## Computed elastic constant C33, elastic constant C44 and density of crystals of three elements

The table lists the elastic constant C33, elastic constant C44 and density of 15 crystals of three elements, calculated with PET-OMAD-S in UPET.

<table>
<tr><th>crystal</th><th>C33 (GPa)</th><th>C44 (GPa)</th><th>density (g/cm³)</th></tr>
<tr><td>HfMoC2 (P-3m1)</td><td>548</td><td>148</td><td>10.76</td></tr>
<tr><td>Hf3Si3N8 (R-3m)</td><td>510</td><td>128</td><td>8.09</td></tr>
<tr><td>VMo4Si10 (I4/mmm)</td><td>462</td><td>162</td><td>6.03</td></tr>
<tr><td>Zr3Hf2C5 (R-3m)</td><td>392</td><td>174</td><td>9.15</td></tr>
<tr><td>NbAl6W (P4/mmm)</td><td>280</td><td>90</td><td>5.98</td></tr>
<tr><td>LuCu2Si2 (I4/mmm)</td><td>197</td><td>68</td><td>8.03</td></tr>
<tr><td>Ga3In5N8 (P-4)</td><td>190</td><td>91</td><td>6.71</td></tr>
<tr><td>Al4AsP3 (R3m)</td><td>151</td><td>36</td><td>2.72</td></tr>
<tr><td>NbAlC2 (P6_3mc)</td><td>150</td><td>60</td><td>4.58</td></tr>
<tr><td>HfGeTe (P4/nmm)</td><td>141</td><td>69</td><td>10.08</td></tr>
<tr><td>PbAs2O6 (P-31m)</td><td>138</td><td>42</td><td>6.45</td></tr>
<tr><td>Ca2MgTe3 (P-3m1)</td><td>72</td><td>32</td><td>4.62</td></tr>
<tr><td>Pb2TeS (R-3m)</td><td>64</td><td>43</td><td>8.10</td></tr>
<tr><td>KCuP (P6_3/mmc)</td><td>59</td><td>16</td><td>3.36</td></tr>
<tr><td>Cd2PI (P3m1)</td><td>39</td><td>6</td><td>5.13</td></tr>
</table>

The density tended to rise with the elastic constant C44. The comparison of VMo4Si10 with HfGeTe ran counter to this: an elastic constant C44 of 162 GPa against 69 GPa came with a density of 6.03 g/cm³ against 10.08 g/cm³, so the density of VMo4Si10 was lower. NbAl6W and Pb2TeS formed a further exception: the elastic constant C44 of NbAl6W was higher (90 GPa against 43 GPa), whereas its density was lower (5.98 g/cm³ against 8.10 g/cm³).